## Computed density of states near the Fermi level and work function of films with (100) faces

The table lists density of states near the Fermi level and work function for 10 films with (100) faces, calculated at the WC level with SIESTA. All crystal structures are those relaxed with r2SCAN before the present runs.

```
crystal          crystal structure    film  DOS within 0.2 eV of the Fermi level (states/eV per atom)  work function (eV)
VO2(100)                      Pnma   4.6 Å                                                       0.39               5.396
Cu3SbSe4(100)                I-42m   8.4 Å                                                       0.68               4.938
GaNi7P2(100)                I4/mmm   7.2 Å                                                       0.63               4.436
TiTaSi2Ge2(100)                 C2   4.3 Å                                                       0.43               4.318
InPd2(100)                    Pnma   8.4 Å                                                       0.43               4.253
TiMoSi2(100)                Pmn2_1   7.9 Å                                                       0.73               4.183
SrCu2O3(100)                  Cmmm   9.8 Å                                                       0.57               4.148
Al5Ag(100)                    C2/m   7.0 Å                                                       0.49               3.866
Al6CuRu2(100)                 C2/m  16.7 Å                                                       0.32               3.772
Ba2Bi(100)                  I4/mmm  10.4 Å                                                       0.45               0.682
```

The density of states near the Fermi level of TiMoSi2(100), 0.73 states/eV per atom, is the highest density of states near the Fermi level listed, while that of Al6CuRu2(100), 0.32 states/eV per atom, is the lowest density of states near the Fermi level. In this set, densities of states near the Fermi level and work functions vary without any clear connection.